# Band gaps of crystals that contain oxygen

This table covers 11 crystals that contain oxygen. Their band gaps were calculated in GPAW at the HSE06@PBE level. Geometries were relaxed with r2SCAN before the runs reported here. The mean atomic mass is not a calculated result but follows from the formula.

| crystal | mean atomic mass (u) | band gap (eV) |
|---|---|---|
| NaP3H2O9 (P-1) | 17.46 | 7.792 |
| LaYO3 (Pnma) | 55.16 | 7.114 |
| YAsO4 (I4_1/a) | 37.97 | 6.035 |
| K2SrC2O6 (R-3m) | 25.98 | 5.796 |
| Al2Ga2SiO8 (C2/m) | 26.88 | 5.557 |
| SrO2 (I4/mmm) | 39.87 | 4.827 |
| Hf2N2O (P2/c) | 80.20 | 3.301 |
| ZnPb2O3 (C2/m) | 87.96 | 3.060 |
| Ba2Bi2O5 (P2_1/c) | 85.85 | 2.968 |
| ZnTeO4 (P2/c) | 42.83 | 2.740 |
| HfMoN2O2 (C2/m) | 55.74 | 1.940 |

As the band gap rises, the mean atomic mass mostly drops, though not in every case. Compare LaYO3 and Al2Ga2SiO8: LaYO3 has the larger band gap, 7.114 eV against 5.557 eV, yet its mean atomic mass of 55.16 u is higher than the 26.88 u found for Al2Ga2SiO8.